**Crystals that contain zirconium and their c-axis product of resistivity and mean free path, c-axis phonon-limited resistivity at 300 K and electron mean free path at 300 K**

Below are 16 crystals that contain zirconium. The columns give their c-axis product of resistivity and mean free path, c-axis phonon-limited resistivity at 300 K and electron mean free path at 300 K. These values come from PBEsol calculations in the unnamed code. The mean atomic mass does not come from the calculations. The formula fixes it.

| crystal | c-axis product of resistivity and mean free path (×10⁻¹⁶ Ω m²) | c-axis phonon-limited resistivity at 300 K (μΩ cm) | electron mean free path at 300 K (nm) | mean atomic mass (u) |
|---|---|---|---|---|
| ScZrN2 (P4/mmm) | 10.9 | 9.66 | 11.27 | 41 |
| ZrTiCN (R3m) | 9.1 | 13.01 | 7.26 | 41 |
| ZrTiVC2 (R3m) | 17.3 | 41.07 | 5.30 | 43 |
| ZrTiC (R3m) | 22.3 | 36.63 | 7.01 | 50 |
| YZrN2 (R-3m) | 11.0 | 11.36 | 9.95 | 52 |
| Zr2CN (R3m) | 14.9 | 19.74 | 7.88 | 52 |
| ZrNbN2 (P-6m2) | 8.1 | 15.50 | 6.13 | 53 |
| ZrMoN2 (P-6m2) | 16.6 | 95.97 | 1.99 | 54 |
| ZrS (P4/nmm) | 20.3 | 105.90 | 2.64 | 62 |
| Zr2C (CdI2 type) | 32.4 | 45.47 | 7.54 | 65 |
| ZrTaC2 (P-4m2) | 14.7 | 18.40 | 8.59 | 74 |
| ZrHfN2 (P-6m2) | 6.5 | 7.69 | 9.75 | 74 |
| ZrHfN2 (P4/mmm) | 6.5 | 11.01 | 6.05 | 74 |
| Zr2Ga (I4/mcm) | 8.9 | 26.29 | 3.48 | 84 |
| Zr2CuSb3 (P-4m2) | 37.6 | 127.04 | 4.97 | 102 |
| ZrTaGe2 (R-3m) | 14.3 | 45.85 | 3.45 | 104 |

Crystals with a longer electron mean free path at 300 K mostly have a lower c-axis phonon-limited resistivity at 300 K. This is a tendency, not a strict rule. Compare Zr2CN with ZrHfN2 (P4/mmm). The electron mean free path at 300 K is longer for Zr2CN, at 7.88 nm against 6.05 nm. The c-axis phonon-limited resistivity at 300 K of Zr2CN, 19.74 μΩ cm, is nevertheless higher than that of ZrHfN2 (P4/mmm), 11.01 μΩ cm. Compare also Zr2C with ZrNbN2. The electron mean free path at 300 K is longer for Zr2C, at 7.54 nm against 6.13 nm. The c-axis phonon-limited resistivity at 300 K does not follow. For Zr2C it is 45.47 μΩ cm, and for ZrNbN2 it is 15.50 μΩ cm, so it is higher for Zr2C.